For this exercise we take 9 crystals that contain aluminium and tabulate their formation energy and minimum direct gap. Every value was calculated with PBEsol+D3(BJ)-ATM, using the unnamed code.

```
crystal                   formation energy (eV/atom)  minimum direct gap (eV)
LiAlO2 (R-3m)                                -2.8660                      6.7
LiAlO2 (P4_12_12)                            -2.7868                      4.7
YAlO3 (Imma)                                 -3.4784                      4.4
YAlO3 (I4/mcm)                               -3.4584                      3.6
YAlO3 (cubic perovskite)                     -3.3765                      3.4
Al3AsP2 (P3m1)                               -0.4657                      2.4
AlGaIn2O6 (P-6m2)                            -2.1068                      2.2
Al4GaAs4P (R3m)                              -0.3771                      1.5
AlGaIn2S6 (P-6m2)                            -0.7547                      0.5
```

Crystals with a larger minimum direct gap tend, on the whole, to have a lower formation energy. Compare LiAlO2 (R-3m) with YAlO3 (Imma): LiAlO2 (R-3m) has the larger minimum direct gap, 6.7 eV as against 4.4 eV, and yet its formation energy (-2.8660 eV/atom) is higher than that of YAlO3 (Imma) (-3.4784 eV/atom). Of the crystals listed, 6 contain oxygen. Their mean formation energy is -3.0122 eV/atom, against -0.5325 eV/atom for the others.